For 11 crystals that contain cobalt, the table gives the density of states near the Fermi level and maximum atomic spin moment as calculated with RPBE in VASP. The calculations start from crystal structures that PBEsol has already relaxed.

<table>
<tr><th>crystal</th><th>structure</th><th>DOS within 0.2 eV of the Fermi level (states/eV per atom)</th><th>max. spin moment of an atom (μB)</th></tr>
<tr><td>Nb3Co3SiGe2</td><td>P-6</td><td>0.84</td><td>0.2</td></tr>
<tr><td>CoRu</td><td>CsCl type</td><td>1.63</td><td>1.4</td></tr>
<tr><td>Zr3Co3SiGe2</td><td>P-6</td><td>0.68</td><td>0.2</td></tr>
<tr><td>Hf3Co3SiGe2</td><td>P-6</td><td>0.61</td><td>0.2</td></tr>
<tr><td>FeCoNiPt</td><td>Pmmm</td><td>0.67</td><td>2.9</td></tr>
<tr><td>CoCu2</td><td>I4/mmm</td><td>0.78</td><td>1.6</td></tr>
<tr><td>CoNiPd2</td><td>Pmm2</td><td>1.04</td><td>2.0</td></tr>
<tr><td>HfCoNiSi2</td><td>I-4m2</td><td>0.58</td><td>0.5</td></tr>
<tr><td>ZnCo3NiCu3</td><td>P-6m2</td><td>0.80</td><td>1.5</td></tr>
<tr><td>SrCoO3</td><td>cubic perovskite</td><td>0.70</td><td>1.8</td></tr>
<tr><td>MnFe2Co</td><td>P4mm</td><td>0.69</td><td>2.6</td></tr>
</table>

Here the density of states near the Fermi level gives no clear guide to the maximum atomic spin moment. Zr3Co3SiGe2 and MnFe2Co have nearly the same density of states near the Fermi level, 0.68 states/eV per atom and 0.69 states/eV per atom, yet their maximum atomic spin moment differs clearly: 0.2 μB against 2.6 μB.